### Table of mean nearest-neighbour distance and density for crystals that contain tellurium

Calculations with PBEsol in VASP gave mean nearest-neighbour distance and density for 14 crystals that contain tellurium. The table collects the results. Calculations of this kind do not show whether all of these crystals can be made. Some of them exist only on paper.

| crystal | structure | mean nearest-neighbour distance (Å) | density (g/cm³) |
|---|---|---|---|
| Zn2TeS | P-4m2 | 2.428 | 5.2 |
| LiScTeS | Pmm2 | 2.497 | 4.0 |
| Zn6Te5S | P31m | 2.500 | 5.6 |
| ZnCu2GeTe4 | Ama2 | 2.555 | 6.0 |
| Zn3PbTe2Se2 | Cm | 2.556 | 6.1 |
| Y2Pd2SiTe | R3m | 2.696 | 6.9 |
| ZnCdHgTe3 | Imm2 | 2.729 | 6.6 |
| Ca5Te4O | I4/mmm | 2.783 | 4.3 |
| Mg3ZnTe4 | Cmmm | 2.824 | 5.3 |
| Y2Tl2TeS3 | Cm | 2.875 | 6.2 |
| CdPbTeS | R3m | 2.877 | 7.6 |
| GeSb2Te4 | R-3m | 2.982 | 6.8 |
| SnPb4Te3S2 | C2/m | 2.984 | 7.8 |
| GeSn4Te4Se | R3m | 2.992 | 6.5 |

Of the crystals in the table, GeSn4Te4Se has the largest mean nearest-neighbour distance, at 2.992 Å. The smallest mean nearest-neighbour distance belongs to Zn2TeS, at 2.428 Å. The density and the mean nearest-neighbour distance tend to rise together in this table. The tendency fails for ZnCu2GeTe4 and Ca5Te4O. The density is 6.0 g/cm³ for ZnCu2GeTe4 and 4.3 g/cm³ for Ca5Te4O. The mean nearest-neighbour distance is 2.555 Å for ZnCu2GeTe4 and 2.783 Å for Ca5Te4O, so that of ZnCu2GeTe4 is smaller.